Below are the density and band gap of 11 crystals of space group R3m that contain oxygen, all computed with r2SCAN+D3(BJ) using VASP.

```
crystal	density (g/cm³)	band gap (eV)
WO2	10.451	1.1
ZnSnO3	6.580	0.4
ZnGeO3	5.425	0.0
MgAlInO4	4.947	3.4
AlGaO3	4.794	2.7
ZnSiO3	4.601	0.0
Ca3AsPO8	3.805	5.4
Al2O3	3.792	5.2
SeCO	2.612	4.2
KNO3	2.330	3.5
CSO	1.631	5.1
```

Crystals that contain zinc (3 in the table) average 0.1 eV in band gap, the rest 3.8 eV. Crystals with a larger band gap mostly have a lower density. Ca3AsPO8 goes against this: its band gap is larger than that of KNO3 (5.4 eV against 3.5 eV), yet its density is higher (3.805 g/cm³ against 2.330 g/cm³). WO2 also deviates. Its band gap of 1.1 eV is larger than the 0.0 eV of ZnSiO3, but its density of 10.451 g/cm³ is higher than the 4.601 g/cm³ of ZnSiO3.